This table gives computed volume per atom and density for 9 crystals that contain tellurium. The calculations used SevenNet-l3i5 as implemented in SevenNet 0.13.0. We list the mean atomic mass for reference. It derives from the formula, not from the calculations.

```
crystal,structure,mean atomic mass (u),volume per atom (Å³),density (g/cm³)
WMo2TeO12,P4,43.5,13.823,5.2
Zr6NiTe2,P-62m,95.7,21.406,7.4
PdTe,NiAs type,117.0,22.107,8.8
Ge2TeS,P4/mmm,76.2,23.957,5.3
Mg6Te5Se,C2/m,71.9,25.680,4.6
AgTe2Se,I4/mmm,110.5,26.574,6.9
TlAgTe2,I-4m2,141.9,30.378,7.8
Sb2Te3,Immm,125.3,32.472,6.4
ZnCdHg2Te4,I-42m,136.2,34.799,6.5
```

ZnCdHg2Te4 has the largest volume per atom in the table, at 34.799 Å³. WMo2TeO12 has the smallest, at 13.823 Å³. Crystals with a higher mean atomic mass tend to have a larger volume per atom. The trend is not strict. Compare Zr6NiTe2 with Mg6Te5Se. The mean atomic mass is higher for Zr6NiTe2 (95.7 u against 71.9 u). The volume per atom is smaller for Zr6NiTe2 (21.406 Å³ against 25.680 Å³).